## Calculated Fermi velocity and density of states near the Fermi level for crystals of space group P4/mmm

Here we compare Fermi velocity and density of states near the Fermi level for 6 crystals of space group P4/mmm. The values come from calculations with WC, run in FLEUR MaX-R8.1. The structures were relaxed beforehand with r2SCAN, a different method. One column is different. The mean atomic mass comes from the formula, not from the calculations.

| crystal | mean atomic mass (u) | mean Fermi velocity (×10⁵ m/s) | DOS within 0.2 eV of the Fermi level (states/eV per atom) |
|---|---|---|---|
| GaInSe2 | 85.62 | 7.79 | 0.409 |
| CaMg2Pb | 73.97 | 6.62 | 0.545 |
| Mn2FeCo | 56.16 | 2.27 | 0.992 |
| Ta3Ru | 160.98 | 5.16 | 0.459 |
| ZrTaCN | 74.55 | 8.68 | 0.331 |
| InSnTe2 | 122.18 | 5.84 | 0.434 |

In most cases, the Fermi velocity is lower when the density of states near the Fermi level is higher. This is a tendency, not a law. Take CaMg2Pb and Ta3Ru. CaMg2Pb has the higher density of states near the Fermi level, 0.545 states/eV per atom against 0.459 states/eV per atom. But its Fermi velocity is higher, 6.62 ×10⁵ m/s against 5.16 ×10⁵ m/s. Mn2FeCo has the highest density of states near the Fermi level in the table, at 0.992 states/eV per atom. ZrTaCN has the lowest density of states near the Fermi level, at 0.331 states/eV per atom.